### Results for crystals that contain selenium: volume per atom and maximum atomic spin moment

The table lists the volume per atom and maximum atomic spin moment of 6 crystals that contain selenium, calculated with rev-vdW-DF2 in VASP 6.6.1.

| crystal | volume per atom (Å³) | max. spin moment of an atom (μB) |
|---|---|---|
| Re3WTe5Se3 (P3m1) | 23.701 | 0.4 |
| NiGeP2Se6 (C2) | 23.152 | 1.1 |
| V2PtSnSe8 (P3m1) | 22.083 | 1.3 |
| MnGe3Se3S (Pm) | 21.418 | 4.3 |
| CrPtSe4 (P2/m) | 20.401 | 2.7 |
| FeNiSeS (Pmm2) | 17.238 | 1.9 |

A larger volume per atom is, for the most part, accompanied by a smaller maximum atomic spin moment. MnGe3Se3S and FeNiSeS depart from this pattern. The volume per atom is larger for MnGe3Se3S (21.418 Å³) than for FeNiSeS (17.238 Å³), yet the maximum atomic spin moment of MnGe3Se3S, at 4.3 μB, is larger than the 1.9 μB found for FeNiSeS. No crystal here exceeds Re3WTe5Se3 in volume per atom, and none falls below FeNiSeS.